## Films that contain cadmium: minimum direct gap and electron affinity

SIESTA 5.4.2 calculations at the PBE+D3(BJ) level gave the minimum direct gap and electron affinity of 10 films that contain cadmium shown in the table. Before the calculations, the structures were relaxed using PBEsol.

| crystal | crystal structure | film | minimum direct gap (eV) | electron affinity (eV) |
|---|---|---|---|---|
| MgCdSe2(110) | I-42d | 4.2 Å | 2.7 | 3.387 |
| Cd2AsBr(11-20) | P3m1 | 4.4 Å | 2.4 | 3.394 |
| Be2CdHgS4(11-20) | P3m1 | 5.6 Å | 2.3 | 3.544 |
| MgCd4Se5(100) | I-4m2 | 8.6 Å | 1.8 | 3.938 |
| HgCdTe2(11-20) | P3m1 | 6.9 Å | 1.8 | 3.398 |
| MgZn2CdO4(010) | Cm | 6.6 Å | 1.6 | 4.176 |
| ZnCdHg4Se6(010) | Cm | 6.4 Å | 1.3 | 4.113 |
| CdSe(10-10) | wurtzite | 14.9 Å | 1.3 | 4.467 |
| CdHg4Te4Se(11-20) | R3m | 9.1 Å | 1.1 | 3.897 |
| CdO(10-10) | wurtzite | 6.3 Å | 0.7 | 5.151 |

Of all crystals in the table, CdO(10-10) has the largest electron affinity, at 5.151 eV. MgCdSe2(110) has the smallest, at 3.387 eV. The minimum direct gap and the electron affinity tend to change in opposite directions: crystals with a larger minimum direct gap mostly have a smaller electron affinity. One exception is MgZn2CdO4(010). Its minimum direct gap is larger than that of CdHg4Te4Se(11-20) (1.6 eV against 1.1 eV), but its electron affinity, 4.176 eV, is larger than that of CdHg4Te4Se(11-20), 3.897 eV.